Summary of ionisation energy and band gap for films with (100) faces

This memo collects calculated ionisation energy and band gap for 9 films with (100) faces. The calculations were run with HSE03 in VASP 6.6.1. The calculations were performed on crystal structures previously relaxed with PBEsol.

| crystal | crystal structure | film | ionisation energy (eV) | band gap (eV) |
|---|---|---|---|---|
| SiGeN2O(100) | P2_1 | 19.2 Å | 7.594 | 4.19 |
| HfTiO4(100) | I-4m2 | 5.8 Å | 7.505 | 3.84 |
| SnSiO4(100) | P-42_1m | 8.9 Å | 8.781 | 3.44 |
| La2Si3N4O3(100) | P-42_1m | 11.7 Å | 4.600 | 2.71 |
| Zn5TeSe2S2(100) | Imm2 | 4.0 Å | 5.571 | 2.61 |
| Zn3CdHgSe5(100) | Imm2 | 8.2 Å | 5.859 | 1.91 |
| Hg3Te2Se(100) | I-4m2 | 4.5 Å | 5.362 | 1.56 |
| Ga3As2P(100) | Imm2 | 7.9 Å | 5.392 | 1.56 |
| Si3SnH(100) | – | 13 Å, H-capped, H at the surface | 4.942 | 1.30 |

The band gap and the ionisation energy mostly move in the same direction. A crystal with a larger band gap usually also has a higher ionisation energy. One exception: La2Si3N4O3(100) has a larger band gap than Ga3As2P(100) (2.71 eV against 1.56 eV), while the ionisation energy of La2Si3N4O3(100) is lower (4.600 eV against 5.392 eV). At the upper end of the band gap values is SiGeN2O(100), with 4.19 eV. At the lower end is Si3SnH(100), with 1.30 eV. Taking the 4 crystals that contain oxygen as one group, their mean band gap is 3.54 eV. The remaining crystals have a mean of 1.79 eV.